## Calculated degree of spin polarisation near the Fermi level, formation energy and density of states near the Fermi level for crystals of space group P4/mmm

This entry collects degree of spin polarisation near the Fermi level, formation energy and density of states near the Fermi level of 13 crystals of space group P4/mmm, each obtained with PBEsol in VASP.

| crystal | degree of spin polarisation (%) | formation energy (eV/atom) | DOS within 0.2 eV of the Fermi level (states/eV per atom) |
|---|---|---|---|
| La2HfCoO6 | 20.77 | −2.9440 | 0.179 |
| PrBi2IO4 | 97.12 | −1.9840 | 1.038 |
| SrCoPO2 | 40.42 | −0.8427 | 0.783 |
| Ti4NiRh5 | 6.17 | −0.6500 | 0.995 |
| MnAl2Ru | 49.74 | −0.4401 | 0.591 |
| V2FeRu | 44.59 | −0.2094 | 1.233 |
| V2MnCo | 39.95 | −0.2002 | 0.861 |
| Nb2FeRu | 34.64 | −0.1519 | 0.834 |
| TiCu2Pd | 20.15 | −0.1217 | 1.455 |
| Fe2CoPd5 | 55.90 | −0.0397 | 0.712 |
| AlCo2Ag | 78.07 | 0.0399 | 1.184 |
| CoCu5 | 49.56 | 0.0662 | 0.594 |
| Fe2CoRu | 13.83 | 0.1255 | 1.374 |

The table gives no sign of a systematic relation between degree of spin polarisation near the Fermi level and density of states near the Fermi level.